**Table of shear modulus, lattice parameter a and formation energy for crystals of space group P4/mmm**

We calculate the shear modulus, lattice parameter a and formation energy of 7 crystals of space group P4/mmm with optB86b-vdW, using VASP 6.6.1, and collect the results in the table below.

```
crystal,shear modulus (GPa),a (Å),formation energy (eV/atom)
CuIr,74.14,2.661,0.2732
Mg3ZnO4,110.70,3.002,-2.6115
NbIr,114.01,2.860,-0.5558
AlRu2Si,121.76,2.948,-0.6691
YScN2,139.32,3.331,-1.9788
TaMoC2,201.85,3.120,-0.3036
ZrTaC2,205.23,3.237,-0.8470
```

You can see a tendency for the shear modulus to be higher where the lattice parameter a is larger. The tendency breaks for Mg3ZnO4 and NbIr. With 3.002 Å against 2.860 Å, the lattice parameter a of Mg3ZnO4 is larger, yet its shear modulus (110.70 GPa) is lower than that of NbIr (114.01 GPa). The shear modulus ranges from 74.14 GPa for CuIr up to 205.23 GPa for ZrTaC2.